## Shear moduli of crystals of four elements

Listed: shear moduli of 13 crystals of four elements, computed with PET-OMat-S+D3(BJ) in UPET. No calculation was needed for the mean atomic mass, which follows directly from the formula.

\begin{tabular}{lrrr}
\hline
crystal & structure & shear modulus (GPa) & mean atomic mass (u) \\
\hline
Y2Sc3AlN6 & C2 & 107.80 & 35 \\
Ga3TlGe4Te4 & Cm & 20.04 & 101 \\
Mo4Te4Se3S & P3m1 & 32.66 & 97 \\
SiGeSnN4 & Cm & 161.11 & 39 \\
Sc2BiSbTe6 & Pm & 24.36 & 119 \\
YScIn2N4 & R3m & 102.75 & 52 \\
BiSb3Te3S3 & R3m & 13.90 & 105 \\
ScAlIn4N6 & Pm & 101.17 & 51 \\
AlGaPN & P3m1 & 53.52 & 35 \\
AlGa2In2P5 & R3m & 39.12 & 55 \\
Mg6Te2Se3S & P3m1 & 12.10 & 56 \\
Y2ScAlN4 & P2/m & 115.41 & 38 \\
BaCa2AsP & P4mm & 8.14 & 65 \\
\hline
\end{tabular}

Where the mean atomic mass is higher, the shear modulus is usually lower. Against this trend, the shear modulus of Sc2BiSbTe6 (24.36 GPa) is higher than that of BaCa2AsP (8.14 GPa), even though the mean atomic mass of Sc2BiSbTe6 (119 u) is higher than that of BaCa2AsP (65 u). A further exception is found for SiGeSnN4 and AlGaPN: SiGeSnN4 has the higher mean atomic mass (39 u against 35 u), yet its shear modulus is higher than that of AlGaPN (161.11 GPa against 53.52 GPa). The 6 crystals that contain nitrogen have a mean shear modulus of 106.96 GPa, the others a mean of 21.47 GPa.